### Sheets that contain arsenic compared by band gap and mean nearest-neighbour distance

GPAW calculations with PBE gave the band gap and mean nearest-neighbour distance of the 13 sheets that contain arsenic in the table.

```json
[
  {"crystal": "As2I3Br2Cl", "band gap (eV)": 2.4, "mean nearest-neighbour distance (Å)": 2.685},
  {"crystal": "Si3AsP2", "band gap (eV)": 1.7, "mean nearest-neighbour distance (Å)": 2.307},
  {"crystal": "Ge3AsP2", "band gap (eV)": 1.5, "mean nearest-neighbour distance (Å)": 2.392},
  {"crystal": "Ge6As5P", "band gap (eV)": 1.4, "mean nearest-neighbour distance (Å)": 2.453},
  {"crystal": "SbAsS3", "band gap (eV)": 0.8, "mean nearest-neighbour distance (Å)": 2.625},
  {"crystal": "As2Te2S", "band gap (eV)": 0.7, "mean nearest-neighbour distance (Å)": 2.746},
  {"crystal": "Sc3SbAs2Te6Se3", "band gap (eV)": 0.6, "mean nearest-neighbour distance (Å)": 2.820},
  {"crystal": "VGe2As", "band gap (eV)": 0.0, "mean nearest-neighbour distance (Å)": 2.507},
  {"crystal": "Fe2AsPTe6", "band gap (eV)": 0.0, "mean nearest-neighbour distance (Å)": 2.507},
  {"crystal": "FeAsTe3", "band gap (eV)": 0.0, "mean nearest-neighbour distance (Å)": 2.559},
  {"crystal": "InAsS4", "band gap (eV)": 0.0, "mean nearest-neighbour distance (Å)": 2.457},
  {"crystal": "Ga3As2N", "band gap (eV)": 0.0, "mean nearest-neighbour distance (Å)": 2.061},
  {"crystal": "ZrHfAs2Br2", "band gap (eV)": 0.0, "mean nearest-neighbour distance (Å)": 2.690}
]
```

The table shows no clear relation between band gap and mean nearest-neighbour distance.